This table collects 7 point defects in crystals that contain platinum together with their maximum shift of a host atom, defect formation energy and outward shift of the neighbours. The values come from calculations with PBEsol, run in the unnamed code.

| crystal | crystal structure | defect | max. shift of a host atom (Å) | defect formation energy (eV) | mean outward shift of neighbours (Å) |
|---|---|---|---|---|---|
| Ni2Pt2SiGe3 | Pm | Ge-on-Ni antisite (next to 4 Ge, 4 Pt and 2 Si), cell of 32 atoms | 0.31 | 2.361 | 0.098 |
| TiPtSi2 | Pm | Pt vacancy (next to 2 Pt, 6 Si and 2 Ti), cell of 31 atoms | 0.24 | 3.215 | -0.071 |
| YPt2Si2 | P4/nmm | Pt vacancy (5-fold site), cell of 29 atoms | 0.30 | 3.138 | -0.270 |
| YGa3Pt | I-4m2 | Y-on-Pt antisite, cell of 25 atoms | 0.19 | 2.436 | 0.183 |
| Pt2TeSe3 | – | Te-on-Pt antisite (next to 6 Se), sheet, cell of 24 atoms | 0.39 | 1.454 | 0.266 |
| Pt2SiGe | P2_1/m | Si-on-Pt antisite (site 2 of 2), cell of 32 atoms | 0.27 | 2.536 | 0.020 |
| Ti4Ni3PtSi4 | Pm | Si vacancy (site 1 of 4), cell of 23 atoms | 0.18 | 4.072 | -0.071 |

Of all the crystals in the table, the Te-on-Pt antisite in Pt2TeSe3 has the largest maximum shift of a host atom, 0.39 Å, and the Si vacancy in Ti4Ni3PtSi4 has the smallest, 0.18 Å. The defect formation energy and the maximum shift of a host atom tend to move in opposite directions: where the defect formation energy is higher, the maximum shift of a host atom is mostly smaller. The Pt vacancy in YPt2Si2 and the Y-on-Pt antisite in YGa3Pt go against this. With 3.138 eV, the Pt vacancy in YPt2Si2 has the higher defect formation energy (for the Y-on-Pt antisite in YGa3Pt it is 2.436 eV), but the maximum shift of a host atom of the Pt vacancy in YPt2Si2, 0.30 Å, is larger than that of the Y-on-Pt antisite in YGa3Pt, 0.19 Å. The defects are neutral. Their energies assume that atoms are exchanged with the pure elements.